Data brief on point defects in crystals that contain aluminium: maximum atomic spin moment, distance to the site's neighbours and maximum gap near the Fermi level

The table holds calculated maximum atomic spin moment, distance to the site's neighbours and maximum gap near the Fermi level for 7 point defects in crystals that contain aluminium. All runs used PBEsol in the unnamed plane-wave code.

```json
[
  {"crystal": "TaNbAl2N4O2", "crystal structure": "P1", "defect": "Si-doped, cell of 30 atoms", "max. spin moment of an atom (μB)": 0.193, "mean distance to neighbours (Å)": 2.477, "max. gap near the Fermi level (eV)": 0.59},
  {"crystal": "Al4SeC2S", "crystal structure": "I-4", "defect": "Sb-doped, cell of 64 atoms", "max. spin moment of an atom (μB)": 0.215, "mean distance to neighbours (Å)": 2.580, "max. gap near the Fermi level (eV)": 0.71},
  {"crystal": "AlN", "crystal structure": "wurtzite", "defect": "4.17% Pb, +1% biaxial strain in the (0001) plane", "max. spin moment of an atom (μB)": 0.158, "mean distance to neighbours (Å)": 2.243, "max. gap near the Fermi level (eV)": 2.17},
  {"crystal": "ScAlIn2O6", "crystal structure": "R3", "defect": "Zn-doped, cell of 40 atoms", "max. spin moment of an atom (μB)": 0.113, "mean distance to neighbours (Å)": 2.078, "max. gap near the Fermi level (eV)": 2.51},
  {"crystal": "ZnAlGaO4", "crystal structure": "Imma", "defect": "Li-doped, cell of 28 atoms", "max. spin moment of an atom (μB)": 0.102, "mean distance to neighbours (Å)": 1.966, "max. gap near the Fermi level (eV)": 3.47},
  {"crystal": "Al2O3", "crystal structure": "R-3c", "defect": "Nb-doped, cell of 70 atoms", "max. spin moment of an atom (μB)": 1.058, "mean distance to neighbours (Å)": 2.090, "max. gap near the Fermi level (eV)": 4.26},
  {"crystal": "YAl3B4O12", "crystal structure": "R32", "defect": "Zn-doped, cell of 40 atoms", "max. spin moment of an atom (μB)": 0.104, "mean distance to neighbours (Å)": 2.031, "max. gap near the Fermi level (eV)": 5.12}
]
```

As a rule, the maximum atomic spin moment is larger where the distance to the site's neighbours is larger, with some exceptions. I note an exception in Si-doped TaNbAl2N4O2 and Nb-doped Al2O3. The distance to the site's neighbours is 2.477 Å for Si-doped TaNbAl2N4O2 and 2.090 Å for Nb-doped Al2O3, and the maximum atomic spin moment is 0.193 μB and 1.058 μB, so the maximum atomic spin moment of Si-doped TaNbAl2N4O2 is smaller. For maximum atomic spin moment, the range runs from 0.102 μB for Li-doped ZnAlGaO4 up to 1.058 μB for Nb-doped Al2O3. The distance to the site's neighbours hardly differs between Zn-doped ScAlIn2O6 (2.078 Å) and Nb-doped Al2O3 (2.090 Å), while the maximum atomic spin moment does, at 0.113 μB against 1.058 μB.